**Volume per atom and density for a set of crystals of space group Pnma**

The volume per atom and density listed here for 8 crystals of space group Pnma are calculated values (CHGNet 0.3.0, the chgnet package). The mean atomic mass is not a calculated result but follows from the formula.

\begin{tabular}{lrrr}
\hline
crystal & volume per atom (Å³) & density (g/cm³) & mean atomic mass (u) \\
\hline
Y3Ru & 26.89 & 5.677 & 91.9 \\
HfSi & 17.16 & 9.997 & 103.3 \\
MoAs & 16.56 & 8.568 & 85.4 \\
TiCoSi & 13.13 & 5.686 & 45.0 \\
NiSi & 12.17 & 5.918 & 43.4 \\
MnP & 11.90 & 5.996 & 43.0 \\
ScGaO3 & 10.38 & 5.204 & 32.5 \\
CoB & 7.76 & 7.467 & 34.9 \\
\hline
\end{tabular}

Of all entries, Y3Ru reaches the largest volume per atom, 26.89 Å³, while CoB has the smallest volume per atom, 7.76 Å³. Sorting by mean atomic mass roughly sorts by volume per atom as well, with larger volumes per atom mostly among crystals of higher mean atomic mass. The tendency fails for HfSi compared with Y3Ru. Its mean atomic mass is higher (103.3 u against 91.9 u), but its volume per atom is smaller (17.16 Å³ against 26.89 Å³).